Energy above the bulk, work function and layer spacing in a set of sheets that contain tellurium

For 7 sheets that contain tellurium, the energy above the bulk, work function and layer spacing were calculated with r2SCAN+rVV10, using the unnamed plane-wave code, and are listed in the table.

```
crystal       form  energy above the bulk (J/m²)  work function (eV)  layer spacing (Å)
CrTe2     3 layers                          0.51                5.56              6.233
MnGeTe3   2 layers                          0.35                5.12              6.875
Ge2Te3    4 layers                          0.35                5.09              7.082
Zr2TiTe6  2 layers                          0.36                5.03              6.744
Ti2Te2C   3 layers                          0.38                4.64              6.616
Si2Te     3 layers                          0.34                4.14             10.166
ReWTeS3   2 layers                          0.39                4.00              6.308
```

The largest work function in the table belongs to CrTe2, at 5.56 eV, and the smallest to ReWTeS3, at 4.00 eV. Knowing the layer spacing of a crystal here says little about its work function.